The table lists density of states near the Fermi level and maximum atomic spin moment for 9 crystals of space group P-4m2 that contain nickel. All values were calculated with r2SCAN in the unnamed code. The geometries come from an earlier relaxation with PBEsol.

```
crystal      DOS within 0.2 eV of the Fermi level (states/eV per atom)  max. spin moment of an atom (μB)
In2Co3Ni3C2                                                      0.650                              1.17
Cd2Co3Ni3N2                                                      0.469                              1.39
Li2Co3Ni3C2                                                      0.673                              1.49
FeNi3PtRu3                                                       1.022                              2.87
FeCo3Ni3Pt                                                       0.770                              2.99
FeNi3PtIr3                                                       0.991                              3.02
FeNi3Pd3Pt                                                       0.777                              3.30
MnCo4Ni3                                                         0.720                              3.30
Mn3FeNi3Pt                                                       0.542                              3.57
```

No clear link between maximum atomic spin moment and density of states near the Fermi level appears here.